## Formation energy, mean nearest-neighbour distance and density computed for crystals of space group P3m1 that contain selenium

Listed below are 21 crystals of space group P3m1 that contain selenium together with their formation energy, mean nearest-neighbour distance and density. All values were obtained from r2SCAN calculations performed in GPAW.

```json
[
  {"crystal": "Zn3Hg3Te5Se", "formation energy (eV/atom)": -0.3769, "mean nearest-neighbour distance (Å)": 2.67, "density (g/cm³)": 6.81},
  {"crystal": "Hg2Pb4SeS5", "formation energy (eV/atom)": -0.3961, "mean nearest-neighbour distance (Å)": 2.72, "density (g/cm³)": 6.27},
  {"crystal": "CdPbSe2", "formation energy (eV/atom)": -0.5756, "mean nearest-neighbour distance (Å)": 2.72, "density (g/cm³)": 5.91},
  {"crystal": "CdSn2Te2Se", "formation energy (eV/atom)": -0.3474, "mean nearest-neighbour distance (Å)": 3.02, "density (g/cm³)": 6.50},
  {"crystal": "Cs2Ta2Se3S3", "formation energy (eV/atom)": -1.2822, "mean nearest-neighbour distance (Å)": 2.66, "density (g/cm³)": 5.27},
  {"crystal": "Cd4SeS3", "formation energy (eV/atom)": -0.8001, "mean nearest-neighbour distance (Å)": 2.56, "density (g/cm³)": 4.96},
  {"crystal": "ZnCdSe2", "formation energy (eV/atom)": -0.7741, "mean nearest-neighbour distance (Å)": 2.50, "density (g/cm³)": 5.44},
  {"crystal": "Zn4TeSe2S", "formation energy (eV/atom)": -0.7773, "mean nearest-neighbour distance (Å)": 2.43, "density (g/cm³)": 5.19},
  {"crystal": "Zn2BeSeS2", "formation energy (eV/atom)": -0.9615, "mean nearest-neighbour distance (Å)": 2.24, "density (g/cm³)": 4.16},
  {"crystal": "Sn3TeSeS", "formation energy (eV/atom)": -0.3470, "mean nearest-neighbour distance (Å)": 2.90, "density (g/cm³)": 5.82},
  {"crystal": "ReWMoSe9", "formation energy (eV/atom)": 0.1707, "mean nearest-neighbour distance (Å)": 2.29, "density (g/cm³)": 5.25},
  {"crystal": "Cd4HgSe5", "formation energy (eV/atom)": -0.6584, "mean nearest-neighbour distance (Å)": 2.66, "density (g/cm³)": 5.99},
  {"crystal": "Cd4Hg2SeS5", "formation energy (eV/atom)": -0.6305, "mean nearest-neighbour distance (Å)": 2.56, "density (g/cm³)": 5.76},
  {"crystal": "MgCdSe2", "formation energy (eV/atom)": -1.1116, "mean nearest-neighbour distance (Å)": 2.60, "density (g/cm³)": 4.44},
  {"crystal": "Cd4TeSe2S", "formation energy (eV/atom)": -0.6980, "mean nearest-neighbour distance (Å)": 2.64, "density (g/cm³)": 5.43},
  {"crystal": "Cd4Hg2Se5S", "formation energy (eV/atom)": -0.5919, "mean nearest-neighbour distance (Å)": 2.63, "density (g/cm³)": 6.20},
  {"crystal": "MgZnSeS", "formation energy (eV/atom)": -1.2255, "mean nearest-neighbour distance (Å)": 2.43, "density (g/cm³)": 3.67},
  {"crystal": "Zn2CdSe3", "formation energy (eV/atom)": -0.7927, "mean nearest-neighbour distance (Å)": 2.48, "density (g/cm³)": 5.41},
  {"crystal": "Zn3SeS2", "formation energy (eV/atom)": -0.9452, "mean nearest-neighbour distance (Å)": 2.35, "density (g/cm³)": 4.60},
  {"crystal": "Cd2TeSe", "formation energy (eV/atom)": -0.6409, "mean nearest-neighbour distance (Å)": 2.70, "density (g/cm³)": 5.63},
  {"crystal": "ZnCdSeS", "formation energy (eV/atom)": -0.8187, "mean nearest-neighbour distance (Å)": 2.45, "density (g/cm³)": 5.02}
]
```

A higher density goes, for most of the crystals, with a higher formation energy. One case that departs from this is Cd4HgSe5, whose density of 5.99 g/cm³ exceeds the 5.25 g/cm³ of ReWMoSe9, while its formation energy of -0.6584 eV/atom is lower than the 0.1707 eV/atom of ReWMoSe9. A similar density does not imply a similar formation energy: Cs2Ta2Se3S3 (5.27 g/cm³, -1.2822 eV/atom) and ReWMoSe9 (5.25 g/cm³, 0.1707 eV/atom) are an example. Not every crystal listed here has necessarily been made, and calculations of this kind cannot establish whether it can be. Some are known only on paper.